Below are the calculated transverse speed of sound and volume per atom of 11 crystals of two elements. All values were obtained with PET-OMat-S in UPET.

| crystal | transverse speed of sound (km/s) | volume per atom (Å³) |
|---|---|---|
| CoCu2 (CdI2 type) | 2.6 | 11.46 |
| Ga12W (Im-3) | 1.8 | 17.72 |
| Fe4Ni (Fmmm) | 2.7 | 11.42 |
| GeSn (wurtzite) | 2.3 | 30.07 |
| HfO2 (P2_1/c) | 3.1 | 11.67 |
| Si5Sn3 (Cmm2) | 3.0 | 25.66 |
| CoPt7 (Fm-3m) | 1.8 | 15.17 |
| Cr6C5 (C2/m) | 4.8 | 9.28 |
| CoNi7 (Fm-3m) | 3.2 | 10.77 |
| InPb (R-3m) | 0.9 | 29.98 |
| NbW4 (C2/m) | 2.6 | 16.52 |

At 4.8 km/s, the transverse speed of sound of Cr6C5 is the highest in the set. That of InPb, 0.9 km/s, is the lowest. Where the transverse speed of sound is higher, the volume per atom is usually smaller. The tendency does not hold for Si5Sn3 and CoPt7. Although Si5Sn3 has the higher transverse speed of sound, 3.0 km/s compared with 1.8 km/s, its volume per atom of 25.66 Å³ is larger than the 15.17 Å³ of CoPt7. One more deviation occurs between HfO2 and Fe4Ni. Despite the higher transverse speed of sound of HfO2 (3.1 km/s, compared with 2.7 km/s for Fe4Ni), its volume per atom is larger: 11.67 Å³ against 11.42 Å³.